Electron affinity and minimum direct gap for films that contain gallium

For 11 films that contain gallium we calculated the electron affinity and minimum direct gap with PBE in SIESTA. The values are set out in the following table. The crystal structures were relaxed beforehand with PBEsol.

```
crystal            crystal structure    film  electron affinity (eV)  minimum direct gap (eV)
Al2Ga2GeO8(001)                 C2/m  15.2 Å                     5.2                     1.43
GaInN2(010)                   Pmc2_1  17.5 Å                     4.3                     0.58
GaAlSb2(11-20)                   R3m  10.9 Å                     4.0                     0.75
AlGa2Sb2P(11-20)                P3m1   8.4 Å                     3.9                     1.15
AlGaIn3As5(11-20)                R3m   8.4 Å                     3.7                     1.27
GaAlAs2(010)                  Pmc2_1   6.9 Å                     3.6                     1.52
AlGa2P3(100)                    Imm2   3.9 Å                     3.6                     2.17
GaSb(11-20)                 wurtzite  10.8 Å                     3.6                     1.14
AlGaInAs3(11-20)                P3m1   4.1 Å                     3.5                     1.95
Sc2GaN3(10-10)                 P-3m1   5.4 Å                     3.0                     2.12
ScGaN2(11-20)                   P3m1  10.1 Å                     2.0                     2.04
```

Crystals whose electron affinity is larger mostly show a smaller minimum direct gap. This does not hold for every pair. Al2Ga2GeO8(001) has the larger electron affinity (5.2 eV against 3.6 eV for GaSb(11-20)), yet its minimum direct gap is larger: 1.43 eV against 1.14 eV. Another departure from the trend is seen with AlGa2P3(100) and AlGaInAs3(11-20). The electron affinity of AlGa2P3(100) is larger than that of AlGaInAs3(11-20) (3.6 eV against 3.5 eV), but the minimum direct gap of AlGa2P3(100) is larger, at 2.17 eV compared with 1.95 eV.